Crystals of space group I-42m that contain selenium: formation energy, band gap and minimum optical phonon frequency

This entry covers 11 crystals of space group I-42m that contain selenium. Their formation energy, band gap and minimum optical phonon frequency come from r2SCAN calculations run in the unnamed plane-wave code.

```
crystal     formation energy (eV/atom)  band gap (eV)  min. optical phonon at Γ (cm⁻¹)
Cu2AgAsSe4                       -0.17          0.000                             24.2
CdAg2GeSe4                       -0.37          0.291                             26.1
CdAg2SnSe4                       -0.41          0.167                             27.4
CdAg2SiSe4                       -0.44          0.779                             27.4
InCd2AgSe4                       -0.65          0.667                             33.6
MgCd2HgSe4                       -0.81          1.123                             33.8
AlCd2AgSe4                       -0.75          1.304                             33.8
Mg2AlAgSe4                       -1.11          2.379                             47.5
CdCu2SnSe4                       -0.45          0.000                             47.9
LiAlCd2Se4                       -1.01          2.208                             55.6
Mg2AlCuSe4                       -1.10          1.937                             67.9
```

Of all the crystals listed, Mg2AlCuSe4 comes out with the highest minimum optical phonon frequency (67.9 cm⁻¹), while Cu2AgAsSe4 has the lowest (24.2 cm⁻¹). A higher formation energy tends to come with a lower minimum optical phonon frequency in this table.

CdCu2SnSe4 and MgCd2HgSe4 go against this: CdCu2SnSe4 has a formation energy of -0.45 eV/atom and MgCd2HgSe4 one of -0.81 eV/atom, but the minimum optical phonon frequency is 47.9 cm⁻¹ for CdCu2SnSe4 and 33.8 cm⁻¹ for MgCd2HgSe4, so that of CdCu2SnSe4 is higher. The same break in the trend shows up for LiAlCd2Se4 and Mg2AlAgSe4. Although LiAlCd2Se4 has the higher formation energy of the two (-1.01 eV/atom versus -1.11 eV/atom), its minimum optical phonon frequency (55.6 cm⁻¹) is higher than that of Mg2AlAgSe4 (47.5 cm⁻¹). On average, the minimum optical phonon frequency comes to 31.4 cm⁻¹ for the 7 crystals that contain silver and to 51.3 cm⁻¹ for the remaining ones.